# Crystals of space group P4/mmm: net spin moments per atom

The table holds net spin moments per atom for 17 crystals of space group P4/mmm. The values come from LAK calculations run in VASP. All calculations use structures relaxed earlier with r2SCAN. Mean atomic mass comes from the formula alone, not from the calculations.

```
crystal     mean atomic mass (u)  net moment per atom (μB)
Mn4In5Ni                   85.25                      1.50
Mn4Ga5Ni                   62.71                      1.23
Mn4Al5Ni                   41.34                      1.11
MgFeO2                     28.04                      1.00
BaYFe2O5                   46.44                      1.00
BaZrFe2O6                  43.62                      0.92
BaHfFe2O6                  52.35                      0.92
LaAl2FeO6                  34.47                      0.50
Ba2ZrRuO6                  56.29                      0.21
La2NiSnO6                  55.12                      0.20
HfVO4                      48.90                      0.17
Sr2NbRuO6                  46.52                      0.12
Sr2TaRuO6                  55.33                      0.10
Al6CoNi4Pt                 54.22                      0.07
Al6CoAg4Pt                 70.62                      0.07
Al6CoPtRh4                 68.96                      0.06
CrWO6                      41.48                      0.00
```

Of all entries, Mn4In5Ni has the largest net spin moment per atom, at 1.50 μB, and CrWO6 the smallest, at 0.00 μB. Sorting by net spin moment per atom gives no recognisable order in mean atomic mass. The 3 crystals that contain manganese have a mean net spin moment per atom of 1.28 μB, the others one of 0.38 μB. Net spin moment per atom grows steadily down the group: Mn4Al5Ni 1.11 μB, Mn4Ga5Ni 1.23 μB, Mn4In5Ni 1.50 μB.